Calculated values of the maximum zone-centre phonon frequency without LO shift, density, minimum optical phonon frequency and volume per atom follow for 20 crystals of space group F-43m. The method is PET-OMat-S, and the program is UPET 0.3.1.

```
crystal     max. phonon at Γ, no LO shift (cm⁻¹)  density (g/cm³)  min. optical phonon at Γ (cm⁻¹)  volume per atom (Å³)
MgSc4CdSe8                                   284            4.365                             63.8                25.770
WSiO4                                       1061            3.293                            −92.1                23.190
Li2InTl                                      220            6.261                             84.2                22.084
InAuPdSb                                     107           10.705                            −30.9                20.939
ZnSO4                                       1112            2.212                           −123.3                20.203
LaLuCrGa6                                    251            7.504                             58.2                19.281
NiCuAgBi                                     133           10.582                             80.5                17.226
ZrHfAlFe                                     279            8.595                             73.3                17.029
GaFe4S8                                      389            4.258                            125.7                16.485
SrLaTlWO6                                    824            7.272                           −146.9                16.230
MnZnCo4S8                                    385            4.547                            134.0                15.979
MnNiAgGe                                     194            8.411                            103.3                14.518
CrFeCoAg                                     219            8.152                            131.4                13.987
TiInFeCo                                     236            8.267                            218.0                13.933
BaSrZrVO6                                    774            5.671                            −42.1                13.561
AlNiRu2                                      290            9.012                            129.9                13.258
NiCuIrRu                                     205           13.201                            139.8                13.067
Li4CoF7                                      679            2.504                             73.6                12.139
MnCoNiGe                                     249            8.482                            166.9                12.001
AlCoNiCu                                     315            7.439                            171.8                11.616
```

Highest value of density: NiCuIrRu, 13.201 g/cm³. Lowest value: ZnSO4, 2.212 g/cm³. In most cases, a crystal whose maximum zone-centre phonon frequency without LO shift is higher has a lower density. An exception: AlNiRu2, with a higher maximum zone-centre phonon frequency without LO shift than Li2InTl (290 cm⁻¹ against 220 cm⁻¹), has a density of 9.012 g/cm³, which is higher than the 6.261 g/cm³ of Li2InTl. The 3 crystals that contain copper have a mean density of 10.407 g/cm³. The others have a mean of 6.442 g/cm³. The table reports imaginary frequencies as negative values. A structure with at least one of them is not stable in the form shown.